For 13 crystals of space group I-4 I calculated the transverse speed of sound, elastic constant C44 and elastic constant C33 with PBEsol, using VASP, and collected the results in the table below.

| crystal | transverse speed of sound (km/s) | C44 (GPa) | C33 (GPa) |
|---|---|---|---|
| Si4GeC5 | 6.85 | 232.2 | 377.23 |
| BAsO4 | 3.37 | 48.1 | 105.37 |
| AlNO4 | 3.19 | 33.1 | 65.77 |
| ZnAl2Se4 | 2.42 | 36.3 | 65.09 |
| AlPO4 | 3.15 | 15.5 | 60.04 |
| ZnAl2Te4 | 2.05 | 28.7 | 52.49 |
| Al2CdSe4 | 2.11 | 30.1 | 52.27 |
| Mg5Te4Se | 1.82 | 17.5 | 47.94 |
| Ga2CdTe4 | 1.74 | 25.3 | 47.32 |
| ZnGaInTe4 | 1.79 | 22.5 | 45.97 |
| Al2CdTe4 | 1.84 | 24.9 | 45.13 |
| Sc2CdSe4 | 1.36 | 11.5 | 29.63 |
| CdSO4 | 1.06 | 4.8 | 13.02 |

As a rough rule, crystals with a higher elastic constant C33 here also tend to have a higher elastic constant C44, though not in every case. Compare AlPO4 with Ga2CdTe4. Although AlPO4 has the higher elastic constant C33, 60.04 GPa against 47.32 GPa, its elastic constant C44 of 15.5 GPa is lower than that of Ga2CdTe4, 25.3 GPa. The elastic constant C44 ranges from 4.8 GPa for CdSO4 up to 232.2 GPa for Si4GeC5.